## Calculated minimum direct gap and electron affinity of films with (11-20) faces

The table below gathers 14 films with (11-20) faces and gives their minimum direct gap and electron affinity, all calculated with LAK in VASP. These calculations started from structures already relaxed with PBE.

| crystal | crystal structure | film | minimum direct gap (eV) | electron affinity (eV) |
|---|---|---|---|---|
| RbAsF6(11-20) | R-3 | 11.7 Å | 5.88 | 4.10 |
| MgCdS2(11-20) | P3m1 | 8.2 Å | 3.14 | 3.59 |
| SiGe2Sn(11-20) | R3m | 4.2 Å, H-capped | 2.43 | 2.91 |
| NaBiTeSe(11-20) | R3m | 4.4 Å | 2.19 | 3.05 |
| Pb2SeS(11-20) | R-3m | 4.3 Å | 2.14 | 3.00 |
| BP(11-20) | wurtzite | 8.0 Å | 2.03 | 4.51 |
| Al2GaSb2As(11-20) | P3m1 | 4.3 Å | 1.92 | 3.53 |
| Al2SbAs(11-20) | R3m | 8.5 Å | 1.72 | 3.94 |
| Al2SbP(11-20) | R3m | 8.3 Å | 1.65 | 3.98 |
| CdHgS2(11-20) | – | 8 Å, S at the surface | 1.58 | 4.58 |
| GaInSb2(11-20) | P3m1 | 9.1 Å | 1.27 | 3.73 |
| Al2BiAs(11-20) | P3m1 | 10.7 Å | 1.24 | 3.56 |
| Si(11-20) | R-3 | 11.8 Å, H-capped | 1.23 | 3.71 |
| CaGaGeH(11-20) | P3m1 | 8.3 Å | 0.92 | 3.48 |

The electron affinity spans a range from 2.91 eV for SiGe2Sn(11-20) up to 4.58 eV for CdHgS2(11-20). Knowing the minimum direct gap of a crystal here says little about its electron affinity, as the two do not follow each other in any clear way.